For each of 10 point defects in crystals that contain silicon, the table shows the distance to the site's neighbours and change in volume per atom. These figures were computed with SevenNet-l3i5, using SevenNet 0.13.0.

```
crystal,crystal structure,defect,mean distance to neighbours (Å),change in volume (%)
BaMg2Zn2Si3,P-4m2,"La-doped, cell of 32 atoms",3.402,-1.930
W3MoSi8,P2/m,12.5% In,2.740,5.757
CoNiSi4,P4/mmm,25% Ge,2.589,3.925
CrSi2,I4/mmm,"Re-doped, cell of 27 atoms",2.552,1.546
SiGe3,R-3m,"As-doped, +1% biaxial strain in the (0001) plane, cell of 32 atoms",2.543,0.167
Si2Ge3Sn,I-4m2,"P-doped, +1% biaxial strain in the (001) plane, cell of 30 atoms",2.484,-0.418
CoNi3Si4,R3,"Mn-doped, cell of 32 atoms",2.378,0.184
MgSiN2,R-3m,"Zn-doped, cell of 28 atoms",2.204,0.418
Mg2SiO4,spinel,"Al-doped, cell of 28 atoms",1.808,1.988
SiO2,C2,"Al-doped, cell of 24 atoms",1.749,3.592
```

The change in volume per atom ranges from −1.930 % for La-doped BaMg2Zn2Si3 to 5.757 % for W3MoSi8 with 12.5% In. Sorted by change in volume per atom, the crystals show no orderly pattern in their distances to the site's neighbours.